Computed maximum shift of a host atom, defect formation energy and outward shift of the neighbours for point defects in crystals that contain zinc

Calculation setup: PET-OMat-S, code UPET. The table gives maximum shift of a host atom, defect formation energy and outward shift of the neighbours for 11 point defects in crystals that contain zinc.

| crystal | crystal structure | defect | max. shift of a host atom (Å) | defect formation energy (eV) | mean outward shift of neighbours (Å) |
|---|---|---|---|---|---|
| MgZnO2 | C2/m | Mg vacancy, cell of 47 atoms | 0.18 | 6.8 | 0.159 |
| Zn2GeSnO6 | R3 | Sn vacancy, cell of 39 atoms | 0.49 | 8.7 | 0.139 |
| Mg3ZnO4 | Pm-3m | Zn-on-Mg antisite, cell of 32 atoms | 0.03 | 2.8 | 0.026 |
| KZnP | P6_3/mmc | Zn vacancy, −1% biaxial strain in the (0001) plane, cell of 23 atoms | 0.12 | 2.2 | 0.005 |
| Zn2CdS3 | P3m1 | Zn vacancy (site 1 of 2), cell of 23 atoms | 0.20 | 4.0 | 0.000 |
| Zn2Cd3TeS4 | I-4m2 | Cd vacancy (next to 4 S), cell of 29 atoms | 0.15 | 3.3 | −0.062 |
| BaMg2Zn2Si3 | P-4m2 | Si-on-Mg antisite, cell of 32 atoms | 0.44 | 0.7 | −0.078 |
| Zn5CdSe3S3 | P3m1 | S-on-Se antisite (next to 3 Cd and 1 Zn), cell of 36 atoms | 0.10 | −0.3 | −0.090 |
| MgZnSe2 | Cm | Se vacancy (next to 4 Zn), +0.8% biaxial strain in the (10-10) plane, cell of 31 atoms | 0.79 | 3.3 | −0.092 |
| Zn3CdTe4 | P3m1 | Zn vacancy (site 2 of 3), cell of 31 atoms | 0.18 | 2.0 | −0.092 |
| BaZn2P2 | I4/mmm | P vacancy, cell of 24 atoms | 0.16 | 1.9 | −0.156 |

Sorting by defect formation energy roughly sorts by outward shift of the neighbours as well, with a higher defect formation energy usually meaning a larger outward shift of the neighbours. The Se vacancy in MgZnSe2 and the Zn vacancy in KZnP do not fit the tendency. The defect formation energy of the Se vacancy in MgZnSe2 is higher (3.3 eV against 2.2 eV), while its outward shift of the neighbours is smaller (−0.092 Å against 0.005 Å). Another case of this kind concerns the Zn vacancy in Zn2CdS3 and the Zn-on-Mg antisite in Mg3ZnO4. Of the two, the Zn vacancy in Zn2CdS3 has the higher defect formation energy, 4.0 eV as opposed to 2.8 eV, whereas its outward shift of the neighbours is smaller: 0.000 Å against 0.026 Å for the Zn-on-Mg antisite in Mg3ZnO4. Mean defect formation energy: 6.1 eV for the 3 crystals that contain oxygen, 2.1 eV for the remaining ones.

Only neutral defects are considered, and their energies take the pure elements as the source and sink of atoms.